# Densities of states near the Fermi level of crystals of four elements: Calculated Values

Calculated with r2SCAN in GPAW, the densities of states near the Fermi level of 10 crystals of four elements are collected in the table below. Of the quantities shown, the mean atomic mass is the one set by the formula alone.

```
crystal	DOS within 0.2 eV of the Fermi level (states/eV per atom)	mean atomic mass (u)
TiTaCo3Ru3 (P-4m2)	1.13	89
Ti3VAl2C2 (P3m1)	0.40	34
Sr2NbSnO6 (P4/mmm)	0.35	48
TiCoSi2Ge2 (R3m)	0.32	51
NiAgPt2Si4 (Pm)	0.31	84
Cu3Ag2PdSn2 (Pm)	0.29	94
InCu2Au2Sb (I4mm)	0.29	126
TaNb2CN2 (Imm2)	0.26	68
WMoSi3Ge (P4mm)	0.09	73
AlB3As2N2 (P3m1)	0.02	30
```

The density of states near the Fermi level ranges from 0.02 states/eV per atom for AlB3As2N2 to 1.13 states/eV per atom for TiTaCo3Ru3. Sorting by the mean atomic mass leaves the density of states near the Fermi level without a clear pattern. Averaged over the 3 crystals that contain titanium, the density of states near the Fermi level is 0.62 states/eV per atom, against 0.23 states/eV per atom for the rest.